Crystals of space group Amm2: calculated maximum zone-centre phonon frequency without LO shift and mean nearest-neighbour distance

Using MACE 0.3.16 with MACE-MPA-0, I calculated the maximum zone-centre phonon frequency without LO shift and mean nearest-neighbour distance of 8 crystals of space group Amm2, as listed below.

```
crystal     max. phonon at Γ, no LO shift (cm⁻¹)  mean nearest-neighbour distance (Å)
Au4SiGeSb4                                   317                                2.634
Ni5CuSb2                                     214                                2.557
MnFeNi5Pd                                    267                                2.504
Ti4Ta4CN7                                    633                                2.131
Sr2HfTiO6                                    778                                2.085
Zr2HfVO8                                     672                                2.006
BaNb6O16                                     830                                1.994
Ti2SnPbO6                                    620                                1.957
```

Of all the crystals in the table, Au4SiGeSb4 came out with the largest mean nearest-neighbour distance, 2.634 Å, while Ti2SnPbO6 came out with the smallest mean nearest-neighbour distance, 1.957 Å. There was a general tendency for a larger mean nearest-neighbour distance to go with a lower maximum zone-centre phonon frequency without LO shift. This did not hold for Sr2HfTiO6 compared with Ti2SnPbO6. With a larger mean nearest-neighbour distance of 2.085 Å against 1.957 Å, Sr2HfTiO6 still had a higher maximum zone-centre phonon frequency without LO shift, 778 cm⁻¹ against 620 cm⁻¹.